**Calculated surface energy and mean nearest-neighbour distance of films with (100) faces**

The table below gives the surface energy and mean nearest-neighbour distance of 19 films with (100) faces. All values come from MACE-MPA-0 calculations carried out in MACE.

```
crystal         crystal structure    film  surface energy (J/m²)  mean nearest-neighbour distance (Å)
SiGeO4(100)                Pmn2_1   5.6 Å                    0.7                                1.729
TaSi2BiO8(100)              I-4m2  10.3 Å                    0.4                                1.740
MnCrB8(100)                  C2/m   8.1 Å                    3.6                                1.756
Si3Ge2C(100)                I-4m2   7.2 Å                    0.9                                2.135
Sc3In2N5(100)                C2/m   9.2 Å                    1.6                                2.171
CoCuSi2(100)               Pmn2_1  12.0 Å                    1.6                                2.270
FeSe2(100)                   Pnnm   7.0 Å                    1.2                                2.271
Ni2SiGe(100)                 P2_1  13.8 Å                    0.7                                2.376
TiSi(100)                    Pnma   9.8 Å                    2.3                                2.440
Co3Cu(100)                 I4/mmm   5.2 Å                    2.2                                2.469
ZnAl2Ni(100)               P2_1/m   6.2 Å                    1.1                                2.476
AlCoRu(100)                  I4mm   5.7 Å                    2.3                                2.489
WMoSi4(100)                  C2/m  11.7 Å                    2.2                                2.575
MoAs2(100)                   C2/m  11.9 Å                    1.4                                2.580
Cu5Pt(100)                   C2/m  12.9 Å                    1.3                                2.594
FeRh2Sb(100)               I4/mmm   4.0 Å                    1.4                                2.618
Sr4Sb2O(100)               I4/mmm  12.3 Å                    0.6                                2.846
Sn4PbSe5(100)              I4/mmm   6.5 Å                    0.4                                2.873
KNaSe(100)                   Pnma   8.1 Å                    0.4                                2.977
```

For the mean nearest-neighbour distance, KNaSe(100) marks the upper end of the table at 2.977 Å, and SiGeO4(100) marks the lower end at 1.729 Å. In this table the mean nearest-neighbour distance and the surface energy show no clear relation. SiGeO4(100) and MnCrB8(100) have nearly the same mean nearest-neighbour distance, 1.729 Å and 1.756 Å, yet their surface energy differs clearly: 0.7 J/m² against 3.6 J/m².